Calculated values of the work function and density of states near the Fermi level are given below for 12 films with (100) faces. They were obtained with PBE, using Quantum ESPRESSO. Relaxation of the crystal structures had been carried out with PBEsol before the present calculations were made.

<table>
<tr><th>crystal</th><th>crystal structure</th><th>film</th><th>work function (eV)</th><th>DOS within 0.2 eV of the Fermi level (states/eV per atom)</th></tr>
<tr><td>IrO2(100)</td><td>–</td><td>11 Å, O at the surface</td><td>6.0</td><td>0.793</td></tr>
<tr><td>Cr2SeO3(100)</td><td>–</td><td>9 Å, Se at the surface</td><td>5.4</td><td>0.404</td></tr>
<tr><td>PdPtW(100)</td><td>Imm2</td><td>4.1 Å</td><td>4.9</td><td>0.971</td></tr>
<tr><td>NiSi(100)</td><td>Pnma</td><td>10.3 Å</td><td>4.8</td><td>0.386</td></tr>
<tr><td>InAu3(100)</td><td>–</td><td>7 Å, Au at the surface</td><td>4.8</td><td>0.432</td></tr>
<tr><td>Co2C(100)</td><td>Pnnm</td><td>10.7 Å</td><td>4.7</td><td>1.181</td></tr>
<tr><td>V3B4(100)</td><td>Immm</td><td>7.4 Å</td><td>4.5</td><td>0.435</td></tr>
<tr><td>TiMoSi2(100)</td><td>Pmn2_1</td><td>5.9 Å</td><td>4.4</td><td>0.762</td></tr>
<tr><td>MgSb2(100)</td><td>P2_1/m</td><td>9.1 Å</td><td>4.3</td><td>0.431</td></tr>
<tr><td>ZnCu2(100)</td><td>I4/mmm</td><td>3.9 Å</td><td>4.2</td><td>0.358</td></tr>
<tr><td>NaMnP(100)</td><td>P4/nmm</td><td>9.3 Å</td><td>3.2</td><td>0.516</td></tr>
<tr><td>TiSi(100)</td><td>Pnma</td><td>9.7 Å</td><td>3.0</td><td>0.562</td></tr>
</table>

The highest density of states near the Fermi level in the table is found for Co2C(100) (1.181 states/eV per atom), and the lowest density of states near the Fermi level for ZnCu2(100) (0.358 states/eV per atom). When the entries are compared, no systematic connection is found between the density of states near the Fermi level and the work function.